Below are 9 crystals of space group P4/mmm. Their bulk modulus and volume per atom were calculated with PBEsol. The program was VASP 6.6.1.

```json
[
  {"crystal": "TaP4", "bulk modulus (GPa)": 136, "volume per atom (Å³)": 16.3},
  {"crystal": "LaPb2Bi", "bulk modulus (GPa)": 56, "volume per atom (Å³)": 29.5},
  {"crystal": "Y2InCu", "bulk modulus (GPa)": 70, "volume per atom (Å³)": 23.3},
  {"crystal": "Na2HI", "bulk modulus (GPa)": 17, "volume per atom (Å³)": 27.0},
  {"crystal": "TaAlIr2", "bulk modulus (GPa)": 275, "volume per atom (Å³)": 14.5},
  {"crystal": "SrSnTe2", "bulk modulus (GPa)": 40, "volume per atom (Å³)": 33.9},
  {"crystal": "GaAlN2", "bulk modulus (GPa)": 249, "volume per atom (Å³)": 8.9},
  {"crystal": "TaCoRu2", "bulk modulus (GPa)": 294, "volume per atom (Å³)": 13.5},
  {"crystal": "Al2SbAs", "bulk modulus (GPa)": 76, "volume per atom (Å³)": 20.8}
]
```

The highest bulk modulus in the table belongs to TaCoRu2, at 294 GPa. The lowest belongs to Na2HI, at 17 GPa. Crystals with a higher bulk modulus mostly have a smaller volume per atom.

Not every pair follows the trend. For LaPb2Bi, the bulk modulus is 56 GPa and the volume per atom is 29.5 Å³. For Na2HI, they are 17 GPa and 27.0 Å³. So LaPb2Bi has the higher bulk modulus but the larger volume per atom. Averaged over the 3 crystals that contain tantalum, the bulk modulus is 235 GPa. Averaged over the others, it is 85 GPa.